Computed band gaps of crystals of space group R-3

We calculated the band gaps of 6 crystals of space group R-3. The method was PBE+U, and the program was SIESTA 5.4.2. The results are in the table. We did not relax the structures here. That had been done earlier with PBE. The mean atomic mass was not a result of the calculations. It followed from the formula.

<table>
<tr><th>crystal</th><th>mean atomic mass (u)</th><th>band gap (eV)</th></tr>
<tr><td>La2TiZnO6</td><td>48.71</td><td>3.45</td></tr>
<tr><td>ZrMnO3</td><td>38.83</td><td>3.39</td></tr>
<tr><td>CaLa2TiO6</td><td>46.18</td><td>3.45</td></tr>
<tr><td>La2TiSnO6</td><td>54.04</td><td>1.53</td></tr>
<tr><td>La2MgTiO6</td><td>44.60</td><td>3.52</td></tr>
<tr><td>HfMnO3</td><td>56.29</td><td>3.71</td></tr>
</table>

HfMnO3 had the largest band gap in the table, 3.71 eV. La2TiSnO6 had the smallest, 1.53 eV. In these crystals, the band gap did not follow the mean atomic mass in any clear way.

Not all of these crystals are known to be makeable. Some exist only as calculations.